# Results for crystals that contain tellurium: effective hole mass, effective electron mass and minimum direct gap

For 7 crystals that contain tellurium, the effective hole mass, effective electron mass and minimum direct gap were calculated with WC using FLEUR MaX-R8.1 and are given below. Before the calculations, each crystal structure was relaxed with r2SCAN. Mean atomic masses follow from the composition and are not outputs of the calculations.

```
crystal           hole mass (mₑ)  mean atomic mass (u)  electron mass (mₑ)  minimum direct gap (eV)
ZnAlSbTe (R3m)               0.2                  85.4               0.095                     1.03
Ge6Te5Se (Cm)                0.3                  96.1               0.250                     0.67
LaTlTe2 (R-3m)               0.3                 149.6               0.780                     1.72
Mg2TeSe (R-3m)               0.3                  63.8               0.244                     1.28
Sr2CaTe3 (P-3m1)             0.3                  99.7               0.353                     2.45
LiInTe2 (P3m1)               0.4                  94.2               0.342                     0.91
K3TeF (Pm-3m)                0.7                  52.8               0.267                     2.41
```

Among these crystals, the effective electron mass of LaTlTe2 is largest, at 0.780 mₑ. That of ZnAlSbTe is smallest, at 0.095 mₑ. A higher mean atomic mass mostly goes with a larger effective electron mass. Compared with K3TeF, ZnAlSbTe has a higher mean atomic mass, 85.4 u against 52.8 u, and nevertheless a smaller effective electron mass, 0.095 mₑ against 0.267 mₑ.